Values of band gaps for 9 crystals that contain fluorine are given below. They were calculated with VASP 6.6.1 at the PBE level. All structures had first been relaxed using PBEsol. The mean atomic mass is not a calculated result. It follows from the formula.

```
crystal           band gap (eV)  mean atomic mass (u)
K4ZrHfF12 (C2)            5.999                 36.34
W2F5 (P4/mmm)             0.000                 66.10
LaOF (R-3m)               4.312                 57.97
SrCaF4 (P4/nmm)           7.122                 33.95
AgHF2 (R-3m)              1.536                 36.72
Ca2ZnF6 (Immm)            5.326                 28.84
RbLiF2 (C2/c)             6.530                 32.60
CdPbH3F3 (Pmmm)           0.000                 47.45
Cs2PdF4 (I4/mmm)          0.000                 64.03
```

A larger band gap tends to go with a lower mean atomic mass. This is a tendency, not a strict rule. The tendency does not hold for SrCaF4 and Ca2ZnF6. Here SrCaF4 has the larger band gap, 7.122 eV against 5.326 eV, but a higher mean atomic mass, 33.95 u against 28.84 u.